For 15 crystals of space group Pm that contain silicon, densities of states near the Fermi level were calculated with PBEsol using SIESTA. The results are given below. The geometries were taken from a previous relaxation with r2SCAN. The mean atomic mass follows directly from the composition and is not a calculation result.

```
crystal     DOS within 0.2 eV of the Fermi level (states/eV per atom)  mean atomic mass (u)
Zr2TiMoSi4                                                       0.57                    55
Zr2TiPdSi4                                                       0.54                    56
Zr2TiWSi4                                                        0.53                    66
LaZr3Si4                                                         0.45                    66
Zr2TiNbSi4                                                       0.44                    54
CoNiSiGe                                                         0.36                    55
TaSi3Ge2C2                                                       0.33                    54
Ni3PdSi4                                                         0.31                    49
ZrTi3Si3Ge                                                       0.31                    49
CoNi2PtSi4                                                       0.30                    60
Ni3PtSi4                                                         0.29                    60
Ni4SiGe3                                                         0.29                    60
Co2NiPtSi4                                                       0.26                    60
ZrSi3Ge2C2                                                       0.13                    43
Si3Ge2PbC2                                                       0.05                    58
```

No clear relation between density of states near the Fermi level and mean atomic mass is seen in this table. Zr2TiMoSi4 has the highest density of states near the Fermi level, at 0.57 states/eV per atom. Si3Ge2PbC2 has the lowest, at 0.05 states/eV per atom. Of the crystals listed, 3 contain carbon. Their mean density of states near the Fermi level is 0.17 states/eV per atom, against 0.39 states/eV per atom for the others.